For 13 films that contain copper, ionisation energy and band gap were calculated with PBEsol using VASP 6.6.1. The results are listed below. Structural relaxation was done separately, with PBE, before these runs.

```
crystal         crystal structure    film  ionisation energy (eV)  band gap (eV)
CuAgCl2(11-20)               P3m1   5.9 Å                   5.636           1.51
GaCuSe2(110)                I-42d   8.0 Å                   5.199           0.97
AlCuS2(110)                 I-42d   3.8 Å                   5.960           2.60
CuAgBr2(11-20)                R3m   8.4 Å                   5.273           0.96
TiCu4S4(001)                I-42m  21.4 Å                   5.599           0.94
CuCl(10-10)              wurtzite  13.3 Å                   5.395           1.09
AlCuO2(11-20)            P6_3/mmc   7.2 Å                   4.823           1.47
InCuO2(11-20)                 R3m   3.5 Å                   5.273           0.82
InCuSe2(110)                I-42d   8.3 Å                   5.077           0.59
Cu2O(111)                   Pn-3m  10.0 Å                   4.923           0.49
GaCuTe2(110)                I-42d   8.6 Å                   4.819           0.89
RbCuTe(100)                P4/nmm   4.7 Å                   2.418           0.53
CaCuP(11-20)             P6_3/mmc   8.1 Å                   3.728           0.72
```

In most pairs of crystals, the one with the higher ionisation energy also has the larger band gap. The tendency does not hold for InCuO2(11-20) and AlCuO2(11-20). With ionisation energy values of 5.273 eV and 4.823 eV, the band gap of InCuO2(11-20) is smaller: 0.82 eV against 1.47 eV. Ionisation energy is highest for AlCuS2(110) (5.960 eV) and lowest for RbCuTe(100) (2.418 eV).